Each row of the table is one of 11 crystals of two elements, and the columns give the maximum atomic spin moment and density of states near the Fermi level. These numbers were not measured but calculated, with LDA in FLEUR. The crystal structures used here were relaxed beforehand with a different method, PBEsol.

| crystal | max. spin moment of an atom (μB) | DOS within 0.2 eV of the Fermi level (states/eV per atom) |
|---|---|---|
| NiRh (R-3m) | 0.1 | 2.0 |
| NiAu (R-3m) | 0.4 | 1.3 |
| Co3Ir (Pmm2) | 1.6 | 1.3 |
| Co3Pd2 (R-3m) | 1.9 | 1.0 |
| CoNi3 (Cu3Au type) | 1.6 | 1.5 |
| FeNi3 (Cu3Au type) | 2.7 | 0.8 |
| AlCo3 (Pmmn) | 1.2 | 1.3 |
| CrGe (P2_13) | 0.0 | 1.2 |
| MnBi (NiAs type) | 3.2 | 0.6 |
| ZnFe (CsCl type) | 1.8 | 1.0 |
| V3Al (Pm-3n) | 0.0 | 1.9 |

There is a tendency in the table: where the density of states near the Fermi level is higher, the maximum atomic spin moment is usually smaller. It is a tendency, not a strict law, so some crystals may not follow it. One exception is given by CoNi3 and CrGe, with values of density of states near the Fermi level of 1.5 states/eV per atom and 1.2 states/eV per atom and values of maximum atomic spin moment of 1.6 μB and 0.0 μB. Here the crystal with the higher density of states near the Fermi level, CoNi3, has the larger maximum atomic spin moment. The density of states near the Fermi level spans a range from 0.6 states/eV per atom for MnBi up to 2.0 states/eV per atom for NiRh. These are the lowest and highest values in the table.